Calculated minimum direct gaps of crystals that contain nitrogen

This table holds calculated minimum direct gaps of 10 crystals that contain nitrogen. Method: PW91, program: Quantum ESPRESSO. The crystal structures were relaxed beforehand with r2SCAN. Mean atomic masses come from the formulas, not from the calculations. Whether each of these crystals can be made is beyond what these calculations show. Some are known only on paper.

| crystal | structure | mean atomic mass (u) | minimum direct gap (eV) |
|---|---|---|---|
| H4NF | P6_3mc | 6 | 6.274 |
| ScAlInN3 | Imm2 | 38 | 2.029 |
| YScGaN3 | Imm2 | 41 | 1.610 |
| YScInN3 | Imm2 | 48 | 1.563 |
| YScIn2N4 | I-4m2 | 52 | 1.280 |
| YScAlN3 | Imm2 | 34 | 1.142 |
| SnH5CI3N2 | Amm2 | 45 | 0.784 |
| TaNbN2 | Cm | 75 | 0.742 |
| YN | rock salt | 51 | 0.603 |
| AlIn3N4 | Cm | 53 | 0.429 |

Where the minimum direct gap is larger, the mean atomic mass is usually lower. YScGaN3 does not fit this trend. Its minimum direct gap is larger than that of YScAlN3 (1.610 eV against 1.142 eV), yet its mean atomic mass is higher (41 u against 34 u). YScAlN3 1.142 eV, YScGaN3 1.610 eV, YScInN3 1.563 eV: only one element changes, down the group, and the minimum direct gap does not move in one direction.